Below are 6 films with (110) faces with their minimum direct gap, surface energy and electron affinity, each calculated in SIESTA 5.4.2 using PBE+D3.

```json
[
  {"crystal": "H4BrN(110)", "crystal structure": "P-43m", "film": "14.0 Å", "minimum direct gap (eV)": 4.004, "surface energy (J/m²)": 0.312, "electron affinity (eV)": 1.5},
  {"crystal": "CdS(110)", "crystal structure": "zinc blende", "film": "8.2 Å", "minimum direct gap (eV)": 1.860, "surface energy (J/m²)": 0.604, "electron affinity (eV)": 4.1},
  {"crystal": "ZnSe(110)", "crystal structure": "zinc blende", "film": "8.0 Å", "minimum direct gap (eV)": 2.071, "surface energy (J/m²)": 0.577, "electron affinity (eV)": 3.8},
  {"crystal": "AlN(110)", "crystal structure": "zinc blende", "film": "9.3 Å", "minimum direct gap (eV)": 2.968, "surface energy (J/m²)": 2.759, "electron affinity (eV)": 3.1},
  {"crystal": "InSb(110)", "crystal structure": "zinc blende", "film": "7.0 Å", "minimum direct gap (eV)": 0.845, "surface energy (J/m²)": 0.554, "electron affinity (eV)": 4.1},
  {"crystal": "CdO(110)", "crystal structure": "zinc blende", "film": "7.2 Å", "minimum direct gap (eV)": 0.761, "surface energy (J/m²)": 1.038, "electron affinity (eV)": 4.9}
]
```

The minimum direct gap is largest for H4BrN(110), at 4.004 eV, and smallest for CdO(110), at 0.761 eV. A larger electron affinity mostly comes with a smaller minimum direct gap.